The following table holds surface energy, density of states near the Fermi level, work function and mean nearest-neighbour distance of 14 films with (10-10) faces, as computed with PBE in VASP.

| crystal | crystal structure | film | surface energy (J/m²) | DOS within 0.2 eV of the Fermi level (states/eV per atom) | work function (eV) | mean nearest-neighbour distance (Å) |
|---|---|---|---|---|---|---|
| MnTe(10-10) | NiAs type | 7.3 Å | 0.39 | 0.6 | 4.599 | 2.758 |
| NiPd(10-10) | P-3m1 | 7.0 Å | 1.36 | 1.7 | 5.045 | 2.490 |
| Co(10-10) | hcp | 13.0 Å | 2.28 | 0.9 | 4.713 | 2.450 |
| Mo2N(10-10) | P6_3/mmc | 5.0 Å | 2.52 | 0.6 | 4.638 | 2.093 |
| ZrHfC2(10-10) | R-3m | 4.8 Å | 3.87 | 0.9 | 3.885 | 2.159 |
| WMoC2(10-10) | P-3m1 | 10.1 Å | 2.30 | 0.4 | 4.563 | 2.155 |
| ZnNiSn2(10-10) | P-3m1 | 14.7 Å | 0.74 | 0.5 | 4.300 | 2.577 |
| LiC6(10-10) | P6/mmm | 11.2 Å | 3.67 | 0.3 | 5.500 | 1.516 |
| Ti2CN(10-10) | P-3m1 | 10.4 Å | 2.37 | 0.6 | 2.989 | 2.099 |
| Hf(10-10) | hcp | 11.1 Å | 1.87 | 1.3 | 3.896 | 3.095 |
| Al3Ni2(10-10) | P-3m1 | 10.5 Å | 2.16 | 0.4 | 4.596 | 2.408 |
| ZrAlNi(10-10) | P-62m | 6.0 Å | 2.10 | 0.9 | 3.611 | 2.544 |
| YMgTl(10-10) | P-62m | 13.1 Å | 1.12 | 0.7 | 3.421 | 3.026 |
| ZrTi2N3(10-10) | P-3m1 | 5.4 Å | 2.56 | 0.6 | 4.066 | 1.957 |

We see a general tendency for a larger mean nearest-neighbour distance to go with a lower surface energy. Compare ZrHfC2(10-10) with Mo2N(10-10): the mean nearest-neighbour distance of ZrHfC2(10-10) is larger (2.159 Å against 2.093 Å), and still its surface energy is higher, at 3.87 J/m² against 2.52 J/m².

Likewise, the comparison of Hf(10-10) with ZnNiSn2(10-10) runs against the tendency. Hf(10-10) has the larger mean nearest-neighbour distance, 3.095 Å compared with 2.577 Å, but its surface energy of 1.87 J/m² is higher than the 0.74 J/m² we compute for ZnNiSn2(10-10). Hf(10-10) has the largest mean nearest-neighbour distance in the table, at 3.095 Å, and LiC6(10-10) the smallest, at 1.516 Å.